## Calculated effective hole mass and minimum direct gap of crystals of space group C2

The table lists the effective hole mass and minimum direct gap of 14 crystals of space group C2, calculated with PBEsol in Quantum ESPRESSO.

| crystal | hole mass (mₑ) | minimum direct gap (eV) |
|---|---|---|
| Y2Sc2GaInN6 | 0.62 | 1.45 |
| Y2TaNbO8 | 1.81 | 3.87 |
| AuAsP2O7 | 2.06 | 2.34 |
| BaTi2O5 | 2.72 | 2.61 |
| MgHgSnSe2S2 | 0.39 | 1.20 |
| SiSe2 | 1.16 | 1.59 |
| TiSi2O6 | 2.75 | 4.39 |
| Ga4N3F3 | 1.23 | 1.41 |
| Al4N3F3 | 1.85 | 3.14 |
| YScSi2O7 | 2.33 | 4.95 |
| Zn6Te5Se | 0.19 | 1.14 |
| YScTi2O7 | 1.64 | 3.86 |
| CsRbTiI3Br3 | 0.65 | 0.74 |
| AlAgAs2P2 | 0.54 | 1.15 |

The largest effective hole mass in the table belongs to TiSi2O6, at 2.75 mₑ, and the smallest effective hole mass to Zn6Te5Se, at 0.19 mₑ. In most cases, the crystals with the larger minimum direct gap also have the larger effective hole mass. The tendency does not hold for Y2TaNbO8 and BaTi2O5. Although Y2TaNbO8 has a larger minimum direct gap, 3.87 eV compared with 2.61 eV, its effective hole mass of 1.81 mₑ is smaller than the 2.72 mₑ of BaTi2O5.